### Calculated lattice parameter a, minimum direct gap and Debye temperature of crystals with the half-Heusler structure

Calculations with PBEsol in VASP provide the lattice parameter a, minimum direct gap and Debye temperature of the 15 crystals with the half-Heusler structure shown in the table below.

```
crystal  a (Å)  minimum direct gap (eV)  elastic Debye temperature (K)
LiMgN     4.96                      2.4                         893.53
TiCoP     5.39                      2.2                         612.95
NbFeP     5.50                      1.3                         549.73
ScNiAs    5.76                      1.3                         455.58
ZrNiGe    5.82                      1.0                         441.74
NbGaPt    5.99                      0.5                         325.89
LiCdP     6.04                      0.7                         368.98
ScPdAs    6.06                      0.7                         321.09
ZrPdGe    6.09                      1.2                         341.76
ZrPtGe    6.13                      1.9                         311.69
LiAgSe    6.15                      0.1                         231.05
NbInPt    6.20                      0.5                         298.16
NbRhPb    6.21                      1.0                         274.16
KAlSi     6.66                      0.3                         307.62
SrMgGe    6.97                      0.9                         253.59
```

- Within this set, the highest Debye temperature belongs to LiMgN (893.53 K), while the lowest Debye temperature is found for LiAgSe (231.05 K).
- The table shows a broad inverse tendency: where the lattice parameter a is larger, the Debye temperature is usually lower.
- KAlSi departs from this trend. Its lattice parameter a is larger than that of LiAgSe (6.66 Å against 6.15 Å), yet its Debye temperature is higher (307.62 K against 231.05 K).
- A regular decrease in the Debye temperature is seen when a single element is replaced by heavier members of its group: ZrNiGe 441.74 K, ZrPdGe 341.76 K, ZrPtGe 311.69 K.